**Minimum optical phonon frequency, volume per atom and density for a set of crystals that contain copper**

In SevenNet 0.13.0, we ran SevenNet-l3i5 calculations on 13 crystals that contain copper. The table holds the resulting minimum optical phonon frequency, volume per atom and density.

| crystal | structure | min. optical phonon at Γ (cm⁻¹) | volume per atom (Å³) | density (g/cm³) |
|---|---|---|---|---|
| Mg4GaCuO6 | P2/m | 54.60 | 9.90 | 4.6 |
| LiCuBr2 | P4/mmm | -47.85 | 19.91 | 4.8 |
| Al4CuRu | Cmmm | -83.33 | 14.17 | 5.3 |
| TiNbCu2 | P2/m | 53.69 | 14.65 | 7.6 |
| CdCuO2 | P4/mmm | -113.12 | 11.79 | 7.3 |
| Cu2Ir2W3Mo | Pm | 57.66 | 14.69 | 16.4 |
| CoCu3Pt3 | Imm2 | 34.31 | 13.48 | 14.7 |
| AlCuSb4O12 | P2/m | 69.98 | 11.76 | 6.0 |
| RbCuSe | half-Heusler | -61.55 | 28.89 | 4.4 |
| Cu5AuSn6 | C2/m | 22.54 | 20.05 | 8.5 |
| Cu3N | ReO3 type | 83.91 | 13.86 | 6.1 |
| Zn4GaCuO6 | P2/m | -123.77 | 10.37 | 6.5 |
| In3CuAu2 | P-3m1 | 25.09 | 22.02 | 10.1 |

With 83.91 cm⁻¹, the minimum optical phonon frequency of Cu3N is the highest in this table. The minimum optical phonon frequency of Zn4GaCuO6, -123.77 cm⁻¹, is the lowest. For these crystals, knowing the minimum optical phonon frequency tells you little about the density. A negative entry in this table is not a true negative frequency but an imaginary one. Its presence shows that the structure is not stable in this form.